The table lists 13 crystals of space group Pmc2_1 with their formation energy and mean nearest-neighbour distance, all calculated with MACE-MPA-0 in MACE.

<table>
<tr><th>crystal</th><th>formation energy (eV/atom)</th><th>mean nearest-neighbour distance (Å)</th></tr>
<tr><td>AlBN2</td><td>-1.10</td><td>1.662</td></tr>
<tr><td>CaAlNO</td><td>-2.09</td><td>1.960</td></tr>
<tr><td>YNbO4</td><td>-3.11</td><td>2.070</td></tr>
<tr><td>ZnCdSnO4</td><td>-1.52</td><td>2.071</td></tr>
<tr><td>Mg2AgBiO4</td><td>-1.61</td><td>2.083</td></tr>
<tr><td>CoNiSiGe</td><td>-0.40</td><td>2.310</td></tr>
<tr><td>CoIrSi2</td><td>-0.61</td><td>2.316</td></tr>
<tr><td>CoPtSiGe</td><td>-0.49</td><td>2.329</td></tr>
<tr><td>NiIrSi2</td><td>-0.59</td><td>2.333</td></tr>
<tr><td>VIrSi2</td><td>-0.37</td><td>2.347</td></tr>
<tr><td>NiIrGe2</td><td>-0.31</td><td>2.426</td></tr>
<tr><td>YTaSi2</td><td>-0.53</td><td>2.578</td></tr>
<tr><td>ScTaGa2Pt2</td><td>-0.76</td><td>2.603</td></tr>
</table>

In most cases a crystal whose mean nearest-neighbour distance is larger than another's also has a formation energy that is higher. This does not hold for ScTaGa2Pt2 against CoNiSiGe. With 2.603 Å its mean nearest-neighbour distance is larger than the 2.310 Å of CoNiSiGe, but its formation energy is lower: -0.76 eV/atom compared with -0.40 eV/atom. A similar mean nearest-neighbour distance does not mean a similar formation energy: YNbO4 and ZnCdSnO4 have mean nearest-neighbour distances of 2.070 Å and 2.071 Å but formation energies of -3.11 eV/atom and -1.52 eV/atom. The 4 crystals that contain oxygen have a mean formation energy of -2.08 eV/atom, the others one of -0.57 eV/atom. No crystal here has a formation energy above that of NiIrGe2, which is -0.31 eV/atom, and none has one below that of YNbO4, which is -3.11 eV/atom.